# A table of crystals of space group I-4m2 and their band gaps

VASP was used to compute the band gaps of 8 crystals of space group I-4m2 with mBJ. The table collects the results. A separate method, PBE, was used earlier to relax the crystal structures. No calculation went into the mean atomic mass. The formula determines it.

```
crystal     band gap (eV)  mean atomic mass (u)
ZrSiO4               3.93                  30.6
Mg4CdSe5             3.18                  60.4
Ti2SiSnO8            2.87                  30.9
VGaSi2O8             1.85                  25.4
Cd5TeSe2S2           1.67                  91.2
RbMnCuS2             1.26                  53.6
In3AsP2              1.03                  80.2
Sc2GeTe4             0.50                  96.1
```

At the top for band gap stands ZrSiO4, with 3.93 eV. At the bottom stands Sc2GeTe4, with 0.50 eV. There is a clear trend. A larger band gap tends to come with a lower mean atomic mass. A few crystals may break it. Mg4CdSe5 and VGaSi2O8 go against the trend. The band gap is 3.18 eV for Mg4CdSe5 and 1.85 eV for VGaSi2O8. But the mean atomic mass is 60.4 u for Mg4CdSe5 and 25.4 u for VGaSi2O8, so it is higher for Mg4CdSe5. Group the crystals by whether they contain silicon. The 3 that do have a mean band gap of 2.88 eV. The others have 1.53 eV.